Results for crystals that contain chlorine, formation energy, band gap and maximum atomic spin moment

Below you'll find formation energy, band gap and maximum atomic spin moment of 8 crystals that contain chlorine, as calculated with r2SCAN in VASP. The column for mean atomic mass doesn't depend on the calculations at all, only on the formula.

```
crystal                    formation energy (eV/atom)  band gap (eV)  mean atomic mass (u)  max. spin moment of an atom (μB)
Li6VCl8 (Fm-3m)                                -2.006          2.586                 25.08                              2.64
Li6VBr4Cl4 (I4/mmm)                            -1.873          2.438                 36.93                              2.65
CsRbNi2Cl6 (P-6m2)                             -1.581          2.242                 54.85                              1.58
LiGaNiCl6 (P-31c)                              -1.284          1.772                 38.67                              1.61
K3NaFeCl6 (R-3m)                               -1.855          0.858                 37.17                              3.60
VCl (rock salt)                                -0.259          0.000                 43.20                              3.21
Cs2TiPCl (P-6m2)                               -0.982          0.000                 76.02                              1.32
TiClF3 (cubic perovskite)                      -2.627          0.000                 28.06                              0.44
```

There is a tendency for mean atomic mass and formation energy to rise together: where the mean atomic mass is higher, the formation energy is usually higher too. Against the tendency, CsRbNi2Cl6 and LiGaNiCl6 stand the other way round in formation energy: CsRbNi2Cl6 has the higher mean atomic mass (54.85 u vs. 38.67 u), but a formation energy of -1.581 eV/atom, which is lower than -1.284 eV/atom. VCl has the highest formation energy here (-0.259 eV/atom), and TiClF3 the lowest (-2.627 eV/atom).